Here you will find 11 crystals of space group R-3m, each with its transverse speed of sound, volume per atom and elastic constant C12 as calculated in LAMMPS at the EAM level.

| crystal | transverse speed of sound (km/s) | volume per atom (Å³) | C12 (GPa) |
|---|---|---|---|
| Fe4Ni3 | 2.35 | 11.34 | 99.0 |
| Fe5Co4Ni | 2.75 | 11.40 | 127.1 |
| Ni4Pt | 2.34 | 11.63 | 137.8 |
| Al2Co5Pt | 2.41 | 12.28 | 147.0 |
| FeNi2Au | 1.72 | 12.92 | 106.8 |
| Al5Ni2 | 3.38 | 13.84 | 81.9 |
| Co3AgW2 | 2.48 | 13.97 | 168.1 |
| NiAg | 1.97 | 14.55 | 100.7 |
| Ta7Cu6 | 1.46 | 14.93 | 118.3 |
| TiW4 | 2.81 | 16.25 | 159.8 |
| Ag4Pt | 1.73 | 16.27 | 108.6 |

Ag4Pt has the largest volume per atom in the table, at 16.27 Å³, and Fe4Ni3 the smallest, at 11.34 Å³. Sorting the crystals by transverse speed of sound does not bring any clear order into the volume per atom. Splitting the table helps here: 3 crystals contain iron, with a mean volume per atom of 11.89 Å³, against 14.21 Å³ for the others. With a transverse speed of sound of 1.72 km/s, FeNi2Au is very close to Ag4Pt at 1.73 km/s. In volume per atom, however, the two are well apart, at 12.92 Å³ and 16.27 Å³.